Maximum zone-centre phonon frequency without LO shift, density and minimum optical phonon frequency for a set of crystals of space group C2/m

I calculated the maximum zone-centre phonon frequency without LO shift, density and minimum optical phonon frequency of 19 crystals of space group C2/m with SevenNet-l3i5+D3(BJ) in SevenNet 0.13.0, and the results are in the table below.

```
crystal      max. phonon at Γ, no LO shift (cm⁻¹)  density (g/cm³)  min. optical phonon at Γ (cm⁻¹)
Ga3SeS2                                    320.96             4.32                            52.49
Zr2HfSe6                                   255.64             6.25                            53.17
CuBiCl4                                    233.03             4.55                           -83.88
YSc2In2N5                                  552.61             6.35                           119.42
ZrSn3S8                                    333.11             4.38                            42.61
YInN2                                      540.57             7.07                           114.36
YGaN2                                      622.76             6.34                          -138.71
Sb2Te2O                                    520.24             6.46                           -27.25
Mg4NiO5                                    555.49             4.24                           194.27
ScInN2                                     576.70             6.49                           109.08
PtSn2Se2S4                                 306.01             6.14                            49.18
SiCl3                                      570.48             1.90                            24.74
Sb4Te3Se3                                  192.74             6.39                            42.19
As2S3                                      359.66             4.04                            62.41
In4GeO8                                    691.04             6.17                            44.87
Hf2SnS6                                    330.80             5.63                            53.02
ZrHf2S6                                    339.17             5.42                            52.97
LiBiCl4                                    275.31             3.88                            61.34
Cd3Bi2S2Cl8                                336.22             4.66                            15.05
```

The lowest density belongs to SiCl3, at 1.90 g/cm³. The highest belongs to YInN2, at 7.07 g/cm³. Comparing the density with the maximum zone-centre phonon frequency without LO shift, there is no clear relation between them for this set of crystals. A negative entry in the phonon frequencies is not an error. It marks an imaginary frequency, which means this form of the structure is not stable.